This exercise uses calculated data for 9 crystals that contain antimony. The table gives elastic constant C33 and volume per atom, obtained with PET-OMat-S+D3(BJ) in UPET 0.3.1.

| crystal | structure | C33 (GPa) | volume per atom (Å³) |
|---|---|---|---|
| Al6GaSbAs6 | R3m | 136.5 | 23.6 |
| Al2GaSb2P | P3m1 | 121.0 | 25.8 |
| Al2GaSb2As | P3m1 | 115.2 | 26.8 |
| GaInSb2 | P3m1 | 88.4 | 32.0 |
| Cd2Sb2Te5 | P-3m1 | 51.9 | 29.5 |
| BiSbSe2S | R3m | 37.5 | 26.5 |
| In2SbI | P6_3mc | 36.1 | 40.0 |
| CsZnSb | P-6m2 | 35.9 | 35.8 |
| CsMgSb | P4/nmm | 28.8 | 35.2 |

For In2SbI the volume per atom is 40.0 Å³, the largest value in the table. For Al6GaSbAs6 it is 23.6 Å³, the smallest value. Compare any two crystals in the table. In most cases, the one with the larger volume per atom has the lower elastic constant C33. An exception to the trend: GaInSb2 has a larger volume per atom than BiSbSe2S (32.0 Å³ against 26.5 Å³), but a higher elastic constant C33 (88.4 GPa against 37.5 GPa). Likewise, In2SbI does not follow the tendency when set beside CsMgSb. Its volume per atom of 40.0 Å³ is larger than the 35.2 Å³ of CsMgSb. Its elastic constant C33 of 36.1 GPa is nevertheless higher than the 28.8 GPa of CsMgSb. Two crystals can match in the volume per atom and still differ in the elastic constant C33. For Al2GaSb2As and BiSbSe2S the volumes per atom are 26.8 Å³ and 26.5 Å³. The elastic constants C33 are 115.2 GPa and 37.5 GPa. We should keep one limit in mind. The calculations say nothing about whether each crystal can be made. Some are purely theoretical.